What follows is a table of 7 crystals that contain magnesium together with their Young's modulus, volume per atom, elastic constant C13 and elastic constant C12. The values are not measured but calculated, using PET-MAD-S 1.6 as implemented in UPET 0.3.1.

| crystal | Young's modulus (GPa) | volume per atom (Å³) | C13 (GPa) | C12 (GPa) |
|---|---|---|---|---|
| Mg2GeSnP4 (I-4) | 76 | 23.7 | 51.1 | 47.8 |
| Mg2Cu4Se3S3 (P3m1) | 49 | 20.4 | 47.6 | 53.8 |
| RbNaMg2F6 (P4/mmm) | 117 | 12.5 | 41.3 | 48.9 |
| Mg2Pb (CdI2 type) | 41 | 25.0 | 26.6 | 26.7 |
| SrMg2P2 (P-3m1) | 104 | 23.2 | 25.2 | 27.6 |
| BaSrMg4Sb4 (P-3m1) | 63 | 31.4 | 20.4 | 21.6 |
| Mg3PbTe2Se2 (R3m) | 76 | 25.5 | 32.3 | 31.7 |

Comparing the volume per atom with the elastic constant C12, one finds that a larger volume per atom goes with a lower elastic constant C12 in most of the table. A departure from this tendency is seen for Mg2GeSnP4 and SrMg2P2. Of the two, Mg2GeSnP4 has the larger volume per atom, 23.7 Å³ compared with 23.2 Å³, whereas its elastic constant C12, 47.8 GPa, is higher than the 27.6 GPa of SrMg2P2. The volumes per atom range from 12.5 Å³ for RbNaMg2F6 up to 31.4 Å³ for BaSrMg4Sb4.